**Calculated values of maximum shift of a host atom, defect formation energy and maximum gap near the Fermi level for point defects in crystals that contain indium**

Using r2SCAN in the unnamed plane-wave code, we calculate the maximum shift of a host atom, defect formation energy and maximum gap near the Fermi level for each of 11 point defects in crystals that contain indium. The table shows the values.

| crystal | crystal structure | defect | max. shift of a host atom (Å) | defect formation energy (eV) | max. gap near the Fermi level (eV) |
|---|---|---|---|---|---|
| In6As5P | Cm | P-on-As antisite (site 4 of 5), cell of 36 atoms | 0.07 | 0.1 | 0.2 |
| GaInCu2O4 | P-3m1 | Ga-on-Cu antisite, cell of 32 atoms | 0.10 | 0.2 | 0.5 |
| Al2In2BiP3 | Pm | Al-on-In antisite (next to 1 Bi and 3 P), cell of 32 atoms | 0.16 | -0.5 | 0.6 |
| GaInO3 | Cm | Cu interstitial, cell of 31 atoms | 1.73 | 2.8 | 0.7 |
| AgInTe2 | I-42d | Te vacancy, cell of 31 atoms | 0.78 | 2.0 | 0.7 |
| AlGaIn2N4 | P3m1 | Al-on-Ga antisite, cell of 32 atoms | 0.05 | -1.8 | 1.1 |
| AlIn7N8 | Cm | N vacancy (site 1 of 6), cell of 31 atoms | 0.45 | 2.2 | 1.2 |
| ScInN2 | Cm | N vacancy (site 3 of 6), cell of 35 atoms | 0.18 | 2.7 | 1.4 |
| YScInN3 | P3m1 | Y-on-Sc antisite, cell of 24 atoms | 0.07 | 0.4 | 1.5 |
| Ga3InO6 | R3 | In vacancy, cell of 39 atoms | 0.31 | 8.7 | 2.1 |
| YAlIn2O6 | R3 | O vacancy (site 2 of 2), cell of 39 atoms | 0.26 | 4.9 | 2.2 |

- The maximum shift of a host atom tends to rise with the defect formation energy: where the defect formation energy is higher, the maximum shift of a host atom is mostly larger too.
- The O vacancy in YAlIn2O6 and the Te vacancy in AgInTe2 go against this tendency. The defect formation energy of the O vacancy in YAlIn2O6 is higher (4.9 eV against 2.0 eV), yet its maximum shift of a host atom is smaller (0.26 Å against 0.78 Å).
- Among the crystals that contain oxygen, 4 in all, the mean defect formation energy is 4.1 eV. For the rest it is 0.7 eV.
- The Al-on-Ga antisite in AlGaIn2N4 gives the lowest defect formation energy we find in this table, -1.8 eV, while the In vacancy in Ga3InO6 gives the highest defect formation energy, 8.7 eV.